## Minimum direct gaps for a set of crystals of space group Amm2

The table lists the minimum direct gaps of 8 crystals of space group Amm2, calculated with PBE+D3(BJ) in GPAW 26.7.0. Before these calculations, the structures were relaxed using PBE. Unlike the other columns, the mean atomic mass is fixed by the formula.

```json
[
  {"crystal": "ZnBe3O4", "mean atomic mass (u)": 20, "minimum direct gap (eV)": 3.5},
  {"crystal": "KNa2S3", "mean atomic mass (u)": 30, "minimum direct gap (eV)": 1.6},
  {"crystal": "Cd2SeSO8", "mean atomic mass (u)": 39, "minimum direct gap (eV)": 2.3},
  {"crystal": "KNa2Se3", "mean atomic mass (u)": 54, "minimum direct gap (eV)": 0.9},
  {"crystal": "AlIn3P4", "mean atomic mass (u)": 62, "minimum direct gap (eV)": 0.9},
  {"crystal": "Al3InAs4", "mean atomic mass (u)": 62, "minimum direct gap (eV)": 1.0},
  {"crystal": "In4AsP3", "mean atomic mass (u)": 78, "minimum direct gap (eV)": 0.1},
  {"crystal": "Al3InSb4", "mean atomic mass (u)": 85, "minimum direct gap (eV)": 0.7}
]
```

The mean atomic mass mostly falls as the minimum direct gap rises: a larger minimum direct gap tends to come with a lower mean atomic mass. Al3InAs4 goes against this: its minimum direct gap is larger than that of KNa2Se3 (1.0 eV against 0.9 eV), yet its mean atomic mass is higher (62 u against 54 u).